Computed maximum atomic spin moment and band gap for crystals that contain selenium

Calculated maximum atomic spin moment and band gap for 10 crystals that contain selenium follow. Method: r2SCAN, program: VASP. These calculations start from structures relaxed with PBE. Unlike the other columns, mean atomic mass is fixed by the formula.

| crystal | structure | mean atomic mass (u) | max. spin moment of an atom (μB) | band gap (eV) |
|---|---|---|---|---|
| MnSe | I-4m2 | 67.0 | 4.32 | 2.192 |
| MnSe | NiAs type | 67.0 | 4.29 | 1.006 |
| FeMo4Se8 | F-43m | 82.4 | 3.62 | 0.000 |
| CrAuSe2 | P-3m1 | 101.7 | 3.31 | 0.000 |
| NaCrSe2 | R-3m | 58.2 | 3.18 | 0.985 |
| CrAgSe2 | R3m | 79.5 | 3.12 | 0.561 |
| BaSrCrBiSe6 | F-43m | 96.0 | 2.92 | 0.000 |
| CoCu2SnSe4 | C2 | 77.6 | 2.31 | 0.166 |
| CoPtSeS | P-6m2 | 91.3 | 1.62 | 0.000 |
| Hf2TiSe6 | Immm | 97.6 | 0.60 | 0.000 |

Band gap and mean atomic mass tend to move in opposite directions: where band gap is larger, mean atomic mass is usually lower. MnSe (I-4m2) and NaCrSe2 break the pattern. Band gap: 2.192 eV for MnSe (I-4m2), 0.985 eV for NaCrSe2. Mean atomic mass: 67.0 u for MnSe (I-4m2), 58.2 u for NaCrSe2, so the mean atomic mass of MnSe (I-4m2) is higher.